Listed are 9 hydrogen interstitials with their maximum shift of a host atom and defect formation energy, as calculated in the unnamed code with PBEsol.

```
crystal     crystal structure                                                                        defect  max. shift of a host atom (Å)  defect formation energy (eV)
Nb                        bcc                                              H interstitial, cell of 33 atoms                           0.08                        −0.552
Hf2Ti4C3N3                 Cm                                              H interstitial, cell of 25 atoms                           0.09                         1.195
ScN                 rock salt                                              H interstitial, cell of 33 atoms                           0.12                         0.737
CoPtSi2                Pmn2_1                                              H interstitial, cell of 33 atoms                           0.14                         0.470
TiSi2                    Cmcm                                              H interstitial, cell of 31 atoms                           0.16                         1.018
Ga2AsP                     Cm  H interstitial, −0.75% biaxial strain in the (11-20) plane, cell of 37 atoms                           0.47                         1.713
Cd5HgSeS5                P31m                                              H interstitial, cell of 37 atoms                           0.50                         1.154
Ge2Sn                    P3m1                                              H interstitial, cell of 25 atoms                           0.54                         1.164
LuScSi2O7                  C2                                              H interstitial, cell of 34 atoms                           0.63                         2.684
```

At the top of the range in maximum shift of a host atom stood the H interstitial in LuScSi2O7 with 0.63 Å, and at the bottom the H interstitial in Nb with 0.08 Å. On the whole, a higher defect formation energy went with a larger maximum shift of a host atom in this table. Against this tendency, the H interstitial in Hf2Ti4C3N3 had a higher defect formation energy than the H interstitial in TiSi2 (1.195 eV and 1.018 eV) but a smaller maximum shift of a host atom (0.09 Å and 0.16 Å).